Survey of lattice parameter a and elastic constant C44 across crystals of the Cu3Au type

Calculations with SevenNet-0 in SevenNet 0.13.0 give the lattice parameter a and elastic constant C44 of 12 crystals of the Cu3Au type. The table collects the results.

```
crystal,a (Å),C44 (GPa)
Mg3In,4.504,5.70
ScIn3,4.541,8.69
Li3In,4.207,17.76
YAl3,4.264,41.34
VAg3,4.101,41.61
MnPt3,3.934,51.44
FeNi3,3.535,76.12
FePt3,3.882,79.20
Fe3Sn,3.813,81.82
Fe3Pd,3.733,88.75
FeCo3,3.551,89.27
NiPt3,3.876,100.87
```

- At the top of the range lies NiPt3, with an elastic constant C44 of 100.87 GPa. At the bottom lies Mg3In, with 5.70 GPa.
- On the whole, the lattice parameter a is smaller where the elastic constant C44 is higher. This is a tendency, not a law.
- NiPt3 is an exception. Its elastic constant C44 is higher than that of FeNi3 (100.87 GPa against 76.12 GPa). Yet its lattice parameter a, 3.876 Å, is larger than that of FeNi3, 3.535 Å.
- The 3 crystals that contain indium have a mean elastic constant C44 of 10.72 GPa. For the others, the mean is 72.27 GPa.